**Electron affinity and minimum direct gap for a set of films with (001) faces that contain oxygen**

Below are 10 films with (001) faces that contain oxygen with their electron affinity and minimum direct gap. The values come from r2SCAN calculations run in VASP. The structures were relaxed with a different method, PBE, before these calculations.

<table>
<tr><th>crystal</th><th>crystal structure</th><th>film</th><th>electron affinity (eV)</th><th>minimum direct gap (eV)</th></tr>
<tr><td>Li2CO3(001)</td><td>C2/c</td><td>5.8 Å</td><td>0.6</td><td>5.9</td></tr>
<tr><td>HfO2(001)</td><td>I4_1/amd</td><td>5.3 Å</td><td>1.8</td><td>4.4</td></tr>
<tr><td>LaNbO4(001)</td><td>I4_1/a</td><td>14.7 Å</td><td>2.9</td><td>4.4</td></tr>
<tr><td>SiO2(001)</td><td>P4_12_12</td><td>10.7 Å</td><td>4.3</td><td>4.2</td></tr>
<tr><td>YNbO4(001)</td><td>P2/c</td><td>10.6 Å</td><td>3.7</td><td>3.9</td></tr>
<tr><td>SiGeO4(001)</td><td>P2/c</td><td>7.0 Å</td><td>4.3</td><td>3.3</td></tr>
<tr><td>HfTiO4(001)</td><td>P2/c</td><td>10.2 Å</td><td>3.7</td><td>2.6</td></tr>
<tr><td>GeO2(001)</td><td>Pa-3</td><td>4.8 Å</td><td>6.3</td><td>1.6</td></tr>
<tr><td>SnO2(001)</td><td>Pbcn</td><td>5.3 Å</td><td>6.5</td><td>1.2</td></tr>
<tr><td>GeSnO4(001)</td><td>P2/c</td><td>10.1 Å</td><td>6.6</td><td>1.2</td></tr>
</table>

The mean minimum direct gap is 2.0 eV for the 3 crystals that contain germanium and 3.8 eV for all others. Where the electron affinity is larger, the minimum direct gap is mostly smaller. SiO2(001) and HfTiO4(001) go against this. Although SiO2(001) has the larger electron affinity of the two (4.3 eV and 3.7 eV), its minimum direct gap of 4.2 eV is larger than the 2.6 eV of HfTiO4(001).